Below are 10 silver-doped crystals with their maximum gap near the Fermi level, distance to the site's neighbours and substitution energy. All values come from PBEsol calculations run in the unnamed code.

```
crystal     crystal structure                      defect  max. gap near the Fermi level (eV)  mean distance to neighbours (Å)  substitution energy (eV)
ZnCd2Te3                 Imm2  Ag-doped, cell of 30 atoms                                0.72                             2.73                     1.176
ZnTe                 wurtzite  Ag-doped, cell of 36 atoms                                1.16                             2.70                     1.162
MgSe                 wurtzite  Ag-doped, cell of 48 atoms                                2.07                             2.59                     3.456
ZnSe                 wurtzite  Ag-doped, cell of 36 atoms                                1.10                             2.55                     1.901
ZnCdSi2As4                I-4  Ag-doped, cell of 40 atoms                                0.74                             2.51                     0.981
BeSe              zinc blende  Ag-doped, cell of 54 atoms                                2.09                             2.48                     2.736
MgIn2S4                spinel  Ag-doped, cell of 28 atoms                                1.54                             2.47                     3.268
Mg2GeO4                spinel  Ag-doped, cell of 56 atoms                                1.67                             2.23                     6.728
CuBC4N4                 P-43m  Ag-doped, cell of 40 atoms                                3.29                             2.17                     1.048
LaYCuAuO4               P-6m2  Ag-doped, cell of 48 atoms                                2.34                             1.99                     0.573
```

Ag-doped ZnCd2Te3 has the largest distance to the site's neighbours, at 2.73 Å. Ag-doped LaYCuAuO4 has the smallest, at 1.99 Å. The maximum gap near the Fermi level and the distance to the site's neighbours tend to move in opposite directions: where the maximum gap near the Fermi level is larger, the distance to the site's neighbours is usually smaller.

The tendency does not hold for Ag-doped ZnTe and Ag-doped ZnCdSi2As4. With a maximum gap near the Fermi level of 1.16 eV against 0.74 eV, Ag-doped ZnTe still has a distance to the site's neighbours of 2.70 Å, which is larger than the 2.51 Å of Ag-doped ZnCdSi2As4. The mean distance to the site's neighbours is 2.62 Å for the 4 crystals that contain zinc and 2.32 Å for all others.

Defect energies are given for neutral defects, with atoms exchanged with the pure elements.